## Calculated volume per atom, effective electron mass and density across crystals of four elements

We run VASP 6.6.1 with r2SCAN on 9 crystals of four elements and report their calculated volume per atom, effective electron mass and density in the table.

| crystal | structure | volume per atom (Å³) | electron mass (mₑ) | density (g/cm³) |
|---|---|---|---|---|
| KZr2AlO6 | Pmmm | 14.35 | 0.6 | 3.99 |
| LaScAl2O6 | P-3m1 | 11.84 | 2.2 | 4.68 |
| Cd4Te2SeS | P-42m | 31.01 | 0.1 | 5.46 |
| InAg2BSe4 | I-4 | 23.47 | 0.1 | 5.81 |
| MgCd5Se3S3 | P3m1 | 26.71 | 0.1 | 4.76 |
| GaH3NF3 | Aem2 | 8.95 | 0.5 | 3.34 |
| LuHf2TaO8 | I-4 | 11.33 | 1.9 | 10.27 |
| Ba2HfPbO6 | P4/mmm | 15.08 | 0.2 | 8.33 |
| Ba2BiSbO6 | Fm-3m | 15.80 | 0.3 | 7.37 |

At 10.27 g/cm³, the density of LuHf2TaO8 exceeds that of every other crystal here, and at 3.34 g/cm³, the density of GaH3NF3 falls below all the rest. Sorting by the density leaves the volume per atom without any clear pattern. The density equals the mean atomic mass divided by the volume per atom. With the mass in u and the volume in Å³, multiplying by 1.6605 gives g/cm³.